## Calculated effective hole mass and band gap of crystals of space group R3m that contain nitrogen

Using r2SCAN in the unnamed plane-wave code, I worked out the effective hole mass and band gap for 9 crystals of space group R3m that contain nitrogen, and these calculated values make up the table below. The mean atomic mass is fixed by the formula, so it is not one of the calculated results.

```
crystal    mean atomic mass (u)  hole mass (mₑ)  band gap (eV)
Lu2YAlN4                  65.23            0.39          0.584
ScInN2                    46.95            0.93          1.603
CuSeCN                    42.13            0.53          2.165
AlGa3InN5                 42.10            0.56          1.166
Y2Al2InN5                 41.66            0.68          1.063
YSc3GaN5                  36.35            0.58          0.705
YSc3AlN5                  32.08            0.41          0.479
Al5AsP3N                  31.68            0.37          0.407
Al4P3N                    26.86            0.41          0.872
```

In most cases a larger effective hole mass goes with a larger band gap. One exception concerns Y2Al2InN5 and CuSeCN. The effective hole mass is larger for Y2Al2InN5 (0.68 mₑ) than for CuSeCN (0.53 mₑ), while the band gap of Y2Al2InN5, at 1.063 eV, is smaller than that of CuSeCN, at 2.165 eV. The 6 crystals that contain aluminium have a mean band gap of 0.762 eV, whereas the others have a mean of 1.491 eV. Looking at the band gap, the two ends of the range are CuSeCN at 2.165 eV and Al5AsP3N at 0.407 eV.